## Computed data for crystals that contain selenium: band gaps

We calculated the band gaps of 17 crystals that contain selenium with PBE0@PBE in GPAW. The table collects the results. Before the calculations, each structure was relaxed with PBE. Unlike the other columns, the mean atomic mass follows directly from the formula.

```
crystal	structure	mean atomic mass (u)	band gap (eV)
Y2SeO2	P-3m1	57.8	3.95
Zn3CdSeS3	Cm	60.5	3.19
NaGaSe2	I4/mcm	62.7	3.19
SrMgTeSe	R3m	79.6	3.19
ZnBeTeSe	P3m1	70.2	2.78
Cs2Rb2Se3S3	Cm	77.0	2.64
NaBiSeS	Pmn2_1	85.8	2.23
CdSe2	Pa-3	90.1	2.16
Cs4TeSe5	Cm	105.4	2.15
ZnCd2Se3	P3m1	87.9	2.09
BaHgPbSe3	P-6	130.3	2.07
ZrHfSe4	P-4m2	97.6	1.88
AlGaAg2Se4	I-42m	78.5	1.78
Pb5SeS4	P-1	124.3	1.55
WSe3	P4/ncc	105.2	1.53
Pb4SeS3	Pm-3m	125.5	1.50
Pb5SeS4	C2/m	124.3	1.44
```

The band gap ranges from 1.44 eV for Pb5SeS4 (C2/m) to 3.95 eV for Y2SeO2. A higher mean atomic mass mostly goes with a smaller band gap.

CdSe2 runs against this tendency: its mean atomic mass is higher than that of AlGaAg2Se4 (90.1 u vs. 78.5 u), but its band gap is larger (2.16 eV vs. 1.78 eV). Likewise, BaHgPbSe3 has a higher mean atomic mass than WSe3 (130.3 u vs. 105.2 u) but a larger band gap (2.07 eV vs. 1.53 eV).